The table lists the mean nearest-neighbour distance, longitudinal speed of sound and Poisson's ratio of 15 crystals that contain zinc, calculated with Stillinger-Weber in LAMMPS 22 Jul 2025.

| crystal | structure | mean nearest-neighbour distance (Å) | longitudinal speed of sound (km/s) | Poisson's ratio |
|---|---|---|---|---|
| Zn4CdS5 | R3m | 2.350 | 5.260 | 0.34 |
| Zn5CdHg2S8 | Pm | 2.376 | 4.899 | 0.34 |
| Zn2Cd2HgS5 | R3m | 2.412 | 4.885 | 0.30 |
| Zn2Hg2SeS3 | P3m1 | 2.422 | 4.256 | 0.34 |
| Zn6Cd6Te2SeS9 | P31m | 2.424 | 5.061 | 0.29 |
| Zn2Cd2TeSeS2 | P-42_1m | 2.492 | 4.604 | 0.29 |
| ZnHgSe2 | P-4m2 | 2.511 | 3.546 | 0.33 |
| Zn6Te4SeS | C222 | 2.522 | 4.492 | 0.33 |
| Zn7Hg2Te6S3 | Cm | 2.523 | 4.160 | 0.33 |
| Zn3HgTe2Se2 | Pm | 2.536 | 3.976 | 0.32 |
| ZnCd2HgSe4 | Cm | 2.541 | 3.853 | 0.29 |
| ZnCdHgSe3 | C222_1 | 2.548 | 3.714 | 0.31 |
| Zn2Hg2Te3S | Pm | 2.570 | 3.382 | 0.36 |
| ZnHgTeSe | P3m1 | 2.592 | 3.414 | 0.33 |
| ZnCdTe2 | Pmc2_1 | 2.685 | 3.578 | 0.31 |

Of all crystals in the table, ZnCdTe2 has the largest mean nearest-neighbour distance, at 2.685 Å. Zn4CdS5 has the smallest, at 2.350 Å. Crystals with a higher longitudinal speed of sound mostly have a smaller mean nearest-neighbour distance. The trend is broken by Zn3HgTe2Se2 and ZnHgSe2. With 3.976 km/s, Zn3HgTe2Se2 has a higher longitudinal speed of sound than ZnHgSe2 with 3.546 km/s, but the mean nearest-neighbour distance of Zn3HgTe2Se2 (2.536 Å) is larger than that of ZnHgSe2 (2.511 Å).